For 6 films with (10-10) faces, the table gives the mean nearest-neighbour distance and surface energy as calculated in CP2K at the PBE level.

```
crystal	crystal structure	film	mean nearest-neighbour distance (Å)	surface energy (J/m²)
NbN(10-10)	NiAs type	5.2 Å	2.1372	2.18
HfN(10-10)	NiAs type	5.5 Å	2.1718	1.99
AlN(10-10)	P6_3/mmc	14.3 Å	1.8999	1.86
AlNi(10-10)	R-3m	4.7 Å	2.3730	1.41
Al(10-10)	hcp	12.3 Å	2.8120	0.81
PtTe2(10-10)	CdI2 type	7.0 Å	2.7024	0.44
```

The mean nearest-neighbour distance ranges from 1.8999 Å for AlN(10-10) to 2.8120 Å for Al(10-10). The surface energy and the mean nearest-neighbour distance tend to move in opposite directions: a higher surface energy usually comes with a smaller mean nearest-neighbour distance. The tendency does not hold for NbN(10-10) and AlN(10-10). Although NbN(10-10) has a higher surface energy (2.18 J/m² against 1.86 J/m²), its mean nearest-neighbour distance of 2.1372 Å is larger than the 1.8999 Å of AlN(10-10).